For this table we took 10 crystals of space group I4/m that contain oxygen and ran r2SCAN calculations in GPAW 26.7.0 to get their lattice parameter a, band gap and density. The mean atomic mass was simply worked out from each formula and was not part of the calculated results.

```
crystal    mean atomic mass (u)  a (Å)  band gap (eV)  density (g/cm³)
Ba2CaWO6                   59.5   5.94            3.3             6.62
Sr2CaWO6                   49.5   5.76            3.5             5.92
Sr2TiRuO6                  42.0   5.54            0.0             5.80
Sr2HfRuO6                  55.1   5.65            0.0             7.09
ZnCd4O5                    59.5   7.30            0.2             7.97
Sr2HfTiO6                  49.8   5.64            3.2             6.43
Ca2TiRuO6                  32.5   5.37            0.0             4.78
Sr2RuPbO6                  58.0   5.71            0.0             7.01
Sr2HfPbO6                  65.7   5.80            3.1             7.70
Mg4ZnO5                    24.3   6.68            4.1             4.28
```

ZnCd4O5 stood out with the highest density of the set, 7.97 g/cm³, and Mg4ZnO5 with the lowest density, 4.28 g/cm³. There was a rough trend: a higher mean atomic mass tended to come with a higher density. Take Ba2CaWO6 and Sr2HfRuO6. Ba2CaWO6 had a higher mean atomic mass (59.5 u vs. 55.1 u) but a lower density (6.62 g/cm³ vs. 7.09 g/cm³), which went against the trend. We found that Ba2CaWO6 was less dense than Sr2HfRuO6 even though its atoms were heavier. The reason was that they took up more room: 14.925 Å³ per atom against 12.901 Å³. When we split the table, the 3 crystals that contain hafnium averaged a density of 7.07 g/cm³ and the rest one of 6.05 g/cm³.